Results for crystals of space group I4_1/amd: band gaps

The following table holds band gaps of 10 crystals of space group I4_1/amd, as computed with HSE06@PBE in GPAW 26.7.0. Before these calculations, another method, PBE, relaxes the crystal structures. The mean atomic mass follows from the formula of each crystal and is no output of the calculations.

```
crystal  band gap (eV)  mean atomic mass (u)
ZrS2              1.41                 51.78
TlReS4            1.54                 86.47
HfS2              1.58                 80.87
AgReS4            2.02                 70.39
YAlN2             2.30                 35.98
MgZnCl4           2.84                 38.58
MgZnO2            3.49                 30.42
YAsO4             5.61                 37.97
CaZnF4            6.61                 30.24
ZrSiO4            6.74                 30.55
```

The table shows the mean atomic mass mostly running against the band gap: larger band gap, lower mean atomic mass. Compare HfS2 with ZrS2: the band gap of HfS2 is larger (1.58 eV against 1.41 eV), and still its mean atomic mass is higher, at 80.87 u against 51.78 u. Averaged over the 4 crystals that contain sulfur, the band gap is 1.64 eV, against 4.60 eV for the rest.